# Calculated change in volume per atom, substitution energy and distance to the site's neighbours for lead-doped crystals

This table contains calculated values of the change in volume per atom, substitution energy and distance to the site's neighbours for 17 lead-doped crystals. The calculations were made with PET-OMat-S+D3(BJ) in UPET 0.3.1.

| crystal | crystal structure | defect | change in volume (%) | substitution energy (eV) | mean distance to neighbours (Å) |
|---|---|---|---|---|---|
| AuBr | P4_2/ncm | Pb-doped, −1.6% biaxial strain in the (001) plane, cell of 32 atoms | 2.099 | −0.766 | 2.9490 |
| Bi3SbTe6 | Cm | Pb-doped, cell of 30 atoms | −0.439 | −0.117 | 3.1953 |
| Al3In2Sb5 | R3m | Pb-doped, cell of 30 atoms | 2.378 | 0.817 | 2.9722 |
| Ba2AgAuBi2 | P-6m2 | Pb-doped, cell of 24 atoms | 2.170 | 1.057 | 3.0482 |
| InAgSe2 | I-42d | Pb-doped, cell of 32 atoms | 1.249 | 1.080 | 2.8196 |
| GaIn3Se2S2 | P3m1 | Pb-doped, −3% biaxial strain in the (0001) plane, cell of 32 atoms | 1.037 | 1.086 | 3.0508 |
| GaInS3 | R3c | Pb-doped, cell of 40 atoms | 3.462 | 1.232 | 2.7725 |
| Rb2SnBr6 | Fm-3m | Pb-doped, cell of 36 atoms | 0.671 | 1.359 | 2.7306 |
| AlGa5Sb2As4 | Cm | Pb-doped, cell of 24 atoms | 3.179 | 1.471 | 2.7578 |
| ScAlSe3 | P3m1 | Pb-doped, cell of 35 atoms | 3.170 | 1.751 | 2.8351 |
| Al2AsP | R3m | Pb-doped, +0.5% biaxial strain in the (0001) plane, cell of 28 atoms | 1.238 | 1.921 | 2.6698 |
| Ga2S3 | Cc | Pb-doped, cell of 30 atoms | 3.059 | 2.078 | 2.7105 |
| MgGaInO4 | R3m | Pb-doped, cell of 28 atoms | 2.430 | 2.238 | 2.3482 |
| Al5B2As5P2 | R3m | Pb-doped, cell of 42 atoms | 1.534 | 2.244 | 2.6622 |
| NaSrIn3P4 | P-43m | Pb-doped, cell of 36 atoms | 3.008 | 2.343 | 2.6635 |
| LiTaO3 | R3c | Pb-doped, cell of 40 atoms | 5.675 | 4.173 | 2.5078 |
| CaAl2O4 | P2_1/m | Pb-doped, cell of 28 atoms | 7.260 | 7.820 | 2.2646 |

- Among the crystals listed, the substitution energy is highest for Pb-doped CaAl2O4 at 7.820 eV and lowest for Pb-doped AuBr at −0.766 eV.
- Crystals with a larger distance to the site's neighbours tend to have a lower substitution energy.
- Pb-doped GaIn3Se2S2 does not follow this tendency. Compared with Pb-doped AuBr, it has the larger distance to the site's neighbours (3.0508 Å against 2.9490 Å), but the higher substitution energy (1.086 eV against −0.766 eV).
- A mean substitution energy of 4.744 eV is found for the 3 crystals that contain oxygen, compared with 1.254 eV for the rest.

Defect energies are given for neutral defects, with atoms exchanged with the pure elements.